Listed here are 10 crystals that contain iodine, each with its bulk modulus and band gap as calculated in the unnamed plane-wave code at the LDA level.

```
crystal    structure  bulk modulus (GPa)  band gap (eV)
Sr4ICl7           Pm                45.7          4.040
Ba4ICl7           Pm                40.6          3.891
LaYI2O2         Imma                35.5          3.406
Pb4ICl7           Pm                33.7          2.936
Ba2I2O          Ibam                31.0          2.617
Ba4I5Cl3          Pm                30.6          3.330
Ba4I7Cl           Pm                28.9          2.882
La2I3Br3        Amm2                25.9          1.661
Cs2GeI5Br       I4mm                18.0          0.000
Cs2TiI5Br       I4mm                17.3          0.584
```

Looking at the bulk modulus, the values span from 17.3 GPa for Cs2TiI5Br to 45.7 GPa for Sr4ICl7. There is a general tendency for the bulk modulus to be higher in crystals whose band gap is larger, with some exceptions.

The tendency does not hold for Ba4I5Cl3 and Pb4ICl7. Although the band gap of Ba4I5Cl3 is larger (3.330 eV against 2.936 eV), its bulk modulus is lower than that of Pb4ICl7 (30.6 GPa against 33.7 GPa). Splitting the table helps here: the 3 crystals that contain bromine reach a mean bulk modulus of 20.4 GPa, and the remaining ones 35.1 GPa.